Electron affinity, band gap and ionisation energy across films that contain selenium

The numbers below are calculated, not measured. They give electron affinity, band gap and ionisation energy for 13 films that contain selenium, from PBEsol runs in VASP.

```
crystal	crystal structure	film	electron affinity (eV)	band gap (eV)	ionisation energy (eV)
MgSe(11-20)	wurtzite	6.3 Å	3.305	2.8	6.14
Mg4TeSe3(010)	Cm	6.5 Å	3.298	2.6	5.95
MgZnSeS(11-20)	R3m	6.0 Å	3.433	2.5	5.90
MgZnSe2(11-20)	–	10 Å, Se at the surface	3.701	2.3	5.96
Be3CdSeS3(11-20)	R3m	7.2 Å	3.425	2.3	5.68
BaSe(001)	rock salt	9.9 Å	2.451	1.8	4.24
MgCd3Se2S2(010)	Cm	10.5 Å	4.246	1.7	5.96
ZnHg2Te2Se(100)	Imm2	4.4 Å	3.862	1.2	5.10
SnSe2(110)	I-42d	8.2 Å	4.813	1.1	5.94
LuAgSe2(001)	P2_12_12_1	20.1 Å	4.763	1.0	5.76
ZnCdHg4Se6(010)	Cm	6.4 Å	4.463	1.0	5.46
Pb5Te3Se2(010)	C2/m	12.6 Å	3.656	0.9	4.51
Pb5Te2Se2S(11-20)	R3m	6.6 Å	4.066	0.5	4.58
```

BaSe(001) has the smallest electron affinity here, 2.451 eV. At the other end is SnSe2(110), with 4.813 eV. There is a rough inverse trend. A larger band gap mostly comes with a smaller electron affinity. Pb5Te3Se2(010) and MgCd3Se2S2(010) are a counterexample. With 1.7 eV against 0.9 eV, MgCd3Se2S2(010) has the larger band gap. But its electron affinity is larger: 4.246 eV, against 3.656 eV for Pb5Te3Se2(010). SnSe2(110) does not follow the tendency either, compared with Pb5Te2Se2S(11-20). Its band gap is larger, at 1.1 eV against 0.5 eV. Its electron affinity is larger, though, at 4.813 eV against 4.066 eV.